**Calculated values of gap between filled and empty levels and outward shift of the neighbours across sulfur vacancies**

Using PBE+D3(BJ) as implemented in VASP, we computed the gap between filled and empty levels and outward shift of the neighbours of 16 sulfur vacancies. The table below summarizes these values.

```
crystal     crystal structure                                                                 defect  gap between filled and empty levels (eV)  mean outward shift of neighbours (Å)
Al4Se3S                  P3m1                                            S vacancy, cell of 31 atoms                                     0.706                                 −0.17
HfSn3SeS7                P3m1                              S vacancy (site 3 of 7), cell of 35 atoms                                     0.663                                  0.05
WS2                  P6_3/mmc  S vacancy, −1.5% biaxial strain in the (0001) plane, cell of 23 atoms                                     0.537                                 −0.04
SnSeS                    P3m1                              S vacancy (site 1 of 3), cell of 35 atoms                                     0.506                                  0.03
ZrSnSeS3                 P3m1                              S vacancy (site 1 of 3), cell of 23 atoms                                     0.491                                  0.01
Ga3InSe2S2               P3m1                             S vacancy (next to 3 In), cell of 31 atoms                                     0.482                                 −0.23
ZrSnS4                   P3m1                              S vacancy (site 1 of 4), cell of 23 atoms                                     0.458                                  0.01
WMoTe2S2                 P3m1                              S vacancy (next to 3 W), cell of 23 atoms                                     0.370                                 −0.07
In4TeSe2S                 R3m                                            S vacancy, cell of 31 atoms                                     0.365                                 −0.28
ZrSnSe2S2                P3m1                             S vacancy (next to 3 Sn), cell of 23 atoms                                     0.301                                  0.03
Mo2SeS3                Pmn2_1                              S vacancy (site 3 of 3), cell of 23 atoms                                     0.135                                 −0.03
WMoS4                     R3m                              S vacancy (site 2 of 4), cell of 23 atoms                                     0.110                                 −0.03
Mo4Te3S5                   Cm                              S vacancy (site 5 of 5), cell of 23 atoms                                     0.092                                 −0.02
W3MoSe3S5                P3m1                              S vacancy (site 3 of 5), cell of 35 atoms                                     0.061                                  0.00
HfSeS                    P3m1    S vacancy, +1% biaxial strain in the (0001) plane, cell of 26 atoms                                     0.000                                  0.33
Hf2TiSe3S3               P3m1                              S vacancy (site 2 of 3), cell of 35 atoms                                     0.000                                  0.03
```

The outward shift of the neighbours ranges from −0.28 Å for the S vacancy in In4TeSe2S up to 0.33 Å for the S vacancy in HfSeS. Sorting the crystals by gap between filled and empty levels brings no visible order to their outward shift of the neighbours. For the 3 crystals that contain hafnium, the mean outward shift of the neighbours comes to 0.14 Å, against −0.06 Å for all others.